## Computed density, volume per atom and formation energy for crystals of space group C2/m

Using VASP 6.6.1 at the rev-vdW-DF2 level, the density, volume per atom and formation energy were worked out for 15 crystals of space group C2/m, as the table shows. No calculation was needed for the mean atomic mass, which followed from each formula. Not all of these crystals were necessarily makeable, and calculations like these could not tell. Some existed only on paper.

| crystal | density (g/cm³) | volume per atom (Å³) | formation energy (eV/atom) | mean atomic mass (u) |
|---|---|---|---|---|
| FeCl2 | 3.4 | 20.572 | -0.815 | 42.25 |
| SiPSe3 | 4.2 | 23.179 | -0.050 | 59.19 |
| GaInBr2Cl2 | 4.3 | 26.889 | -1.003 | 69.21 |
| GePSe3 | 4.4 | 25.476 | -0.132 | 68.10 |
| SnPSe3 | 4.5 | 28.353 | -0.201 | 77.32 |
| ZrHfMo4O16 | 4.6 | 14.957 | -2.542 | 41.34 |
| Zr3Te2Se2S2 | 5.2 | 26.729 | -1.308 | 83.44 |
| FePSe3 | 5.4 | 19.880 | -0.160 | 64.75 |
| Ga2In4Se9 | 5.7 | 25.620 | -0.455 | 87.30 |
| Sb4Te3Se3 | 6.1 | 30.316 | -0.180 | 110.68 |
| Sb6Te7Se2 | 6.2 | 31.578 | -0.146 | 118.78 |
| Ga6Te7Se2 | 6.3 | 25.642 | -0.233 | 97.97 |
| WSn2Se6 | 6.7 | 24.654 | -0.281 | 99.45 |
| GeSnBi4Se8 | 7.1 | 27.862 | -0.377 | 118.50 |
| WMoTe3Se | 8.4 | 24.309 | -0.256 | 123.59 |

Among these crystals, WMoTe3Se had the highest density, at 8.4 g/cm³, and FeCl2 the lowest, at 3.4 g/cm³. Crystals with a higher mean atomic mass mostly had a higher density as well. Not every pair followed this tendency. GaInBr2Cl2 had the higher mean atomic mass (69.21 u against 41.34 u for ZrHfMo4O16), yet its density was lower: 4.3 g/cm³ against 4.6 g/cm³. GaInBr2Cl2 was less dense than ZrHfMo4O16 even though its atoms were heavier. The reason was space: each atom took up 26.889 Å³, against 14.957 Å³ in ZrHfMo4O16. Since density is the mean atomic mass divided by the volume per atom, the extra room more than offset the extra mass. The comparison of SnPSe3 with FePSe3 turned up a further case. The mean atomic mass of SnPSe3 was higher (77.32 u versus 64.75 u), and yet the density of SnPSe3 was lower (4.5 g/cm³ versus 5.4 g/cm³). At first sight SnPSe3 might have been expected to be the denser material, since its atoms were heavier. Each of them, however, occupied 28.353 Å³ against 19.880 Å³ in FePSe3. With density equal to mean atomic mass over volume per atom, that tipped the balance toward FePSe3. Averaged over the 12 crystals that contain selenium, the density came to 5.8 g/cm³. For the others it was 4.1 g/cm³.